Crystals that contain boron: calculated minimum direct gap, effective electron mass and effective hole mass

I ran GLLB-SC calculations in GPAW for 12 crystals that contain boron, and the table below gives the minimum direct gap, effective electron mass and effective hole mass that came out of them. Before these calculations, the structures were relaxed with PBE.

```
crystal,structure,minimum direct gap (eV),electron mass (mₑ),hole mass (mₑ)
AlBAs2,R3m,0.76,0.114,0.216
B6Sb,R-3m,3.20,0.218,0.509
GaBP2,P3m1,1.37,0.313,0.332
Al5BN6,P3m1,5.99,0.348,0.816
AlGaBN3,P3m1,4.91,0.350,0.825
B6P,R-3m,3.82,0.368,0.603
Ga2B3As2N3,Cm,1.23,0.410,0.280
Ga2B3P2N3,Cm,2.47,0.439,0.392
YAl4BN6,P3m1,4.27,0.472,0.977
Al4InBN6,P3m1,2.42,0.497,0.847
Ba2MgB6O12,R-3,9.29,0.542,3.601
ScBN2,Pna2_1,3.62,1.065,1.094
```

The minimum direct gap follows the effective hole mass fairly well, in the sense that crystals whose effective hole mass is larger mostly have a larger minimum direct gap too. An example that does not follow the pattern is ScBN2, whose effective hole mass of 1.094 mₑ exceeds the 0.816 mₑ of Al5BN6, while the minimum direct gap of ScBN2 (3.62 eV) is smaller than that of Al5BN6 (5.99 eV).

I also found Al4InBN6 and B6P running the other way. The effective hole mass of Al4InBN6 is larger than that of B6P, 0.847 mₑ versus 0.603 mₑ, and yet the minimum direct gap of Al4InBN6 is smaller, at 2.42 eV versus 3.82 eV. Ba2MgB6O12 comes out with the largest effective hole mass in the table (3.601 mₑ), and AlBAs2 with the smallest effective hole mass (0.216 mₑ).